### Table of calculated gap between filled and empty levels and distance to the site's neighbours: sulfur-doped crystals

We calculate the gap between filled and empty levels and distance to the site's neighbours of 14 sulfur-doped crystals with r2SCAN, using the unnamed code, and collect the values in the table below.

```
crystal,crystal structure,defect,gap between filled and empty levels (eV),mean distance to neighbours (Å)
GaCdSbSe,R3m,"S-doped, cell of 52 atoms",0.000,2.5549
YSc5In2N8,R3m,"S-doped, cell of 48 atoms",0.000,2.5143
KCl,rock salt,"S-doped, cell of 32 atoms",0.000,3.1976
Ga3SbAs2,P3m1,"S-doped, cell of 24 atoms",0.000,2.5003
MgCdPI,P3m1,"S-doped, −1% biaxial strain in the (0001) plane, cell of 36 atoms",0.000,2.5458
Al2InN3,Cm,"S-doped, cell of 36 atoms",0.000,2.2961
ZnI2,–,"S-doped, sheet, cell of 36 atoms",0.754,2.2850
Sr3SiO,Pnma,"S-doped, cell of 40 atoms",0.831,2.8075
MgCu2SiSe4,Pmn2_1,"S-doped, cell of 32 atoms",1.390,2.3062
MgF2,rutile,"S-doped, cell of 24 atoms",1.527,2.3567
SrCuSeF,P4/nmm,"S-doped, cell of 32 atoms",1.789,2.3816
SrTiO3,I4/mcm,"S-doped, cell of 40 atoms",1.957,2.2959
BaGeB2O6,R-3,"S-doped, cell of 40 atoms",4.068,1.8216
SrAl4O7,C2/c,"S-doped, cell of 24 atoms",4.357,2.2622
```

The 4 crystals that contain oxygen have a mean gap between filled and empty levels of 2.803 eV, the others a mean of 0.546 eV. Crystals with a larger gap between filled and empty levels mostly have a smaller distance to the site's neighbours.

S-doped Sr3SiO departs from this tendency: its gap between filled and empty levels is larger than that of S-doped Al2InN3 (0.831 eV against 0.000 eV), yet its distance to the site's neighbours is larger (2.8075 Å against 2.2961 Å). The comparison of S-doped SrCuSeF with S-doped ZnI2 gives another counterexample. Although S-doped SrCuSeF has the larger gap between filled and empty levels of the two (1.789 eV against 0.754 eV), its distance to the site's neighbours is larger than that of S-doped ZnI2, at 2.3816 Å against 2.2850 Å.